Given below: band gap and mean nearest-neighbour distance of 12 sheets that contain antimony. All values were calculated with PBEsol, using VASP 6.6.1.

| crystal | band gap (eV) | mean nearest-neighbour distance (Å) |
|---|---|---|
| Ga2Sb2Te5S | 0.00 | 2.755 |
| Ge2SnBi3Sb3Se12 | 0.00 | 2.785 |
| GeSb2Te2S2 | 0.20 | 2.792 |
| InSb3TeSe4S | 0.46 | 2.772 |
| In3Sb3Te6Se2S | 0.51 | 2.846 |
| ScInSb2Se6 | 0.54 | 2.700 |
| BiSbAs2Te3Se3 | 0.61 | 2.741 |
| InBi2Sb3Se9 | 0.66 | 2.793 |
| PbSb2Te4 | 0.72 | 3.063 |
| Sb4Te5Se | 0.77 | 2.857 |
| Bi4Sb4Te8SeS3 | 0.82 | 2.917 |
| ScBiSb2Te6 | 0.83 | 2.943 |

Crystals with a larger band gap mostly have a larger mean nearest-neighbour distance as well. An exception: the band gap of ScInSb2Se6 is larger than that of Ge2SnBi3Sb3Se12 (0.54 eV against 0.00 eV), but its mean nearest-neighbour distance is smaller (2.700 Å against 2.785 Å).